Computed volume per atom and density in crystals that contain zinc

This table summarizes calculated values of volume per atom and density for 8 crystals that contain zinc. Each value comes from PBEsol, as implemented in VASP 6.6.1.

```
crystal     structure  volume per atom (Å³)  density (g/cm³)
Cs6ZnSnSe6         Cm                39.542             4.37
Rb2ZnF4        I4/mmm                16.638             4.45
Mg4Zn3O7         C2/m                 9.520             5.05
ZnCoTe2         P-4m2                25.471             6.19
Zn4Se3S        P4/mmm                17.765             6.20
ZnCu2PbSe4      I-42m                23.447             6.33
Zr2ZnCu3        P-3m1                15.426             7.87
ZnPb4            Ccce                28.009            10.60
```

The volume per atom does not follow the density in any recognizable way across these crystals. Density can be written as the mean atomic mass divided by the volume per atom. Expressing these in u and Å³ respectively, one multiplies by 1.6605 to obtain g/cm³. Consider Cs6ZnSnSe6 and Rb2ZnF4: their densities nearly coincide (4.37 g/cm³ and 4.45 g/cm³), whereas the volume per atom is 39.542 Å³ for the former and 16.638 Å³ for the latter. Among these crystals, ZnPb4 has the highest density, at 10.60 g/cm³, while Cs6ZnSnSe6 has the lowest, at 4.37 g/cm³.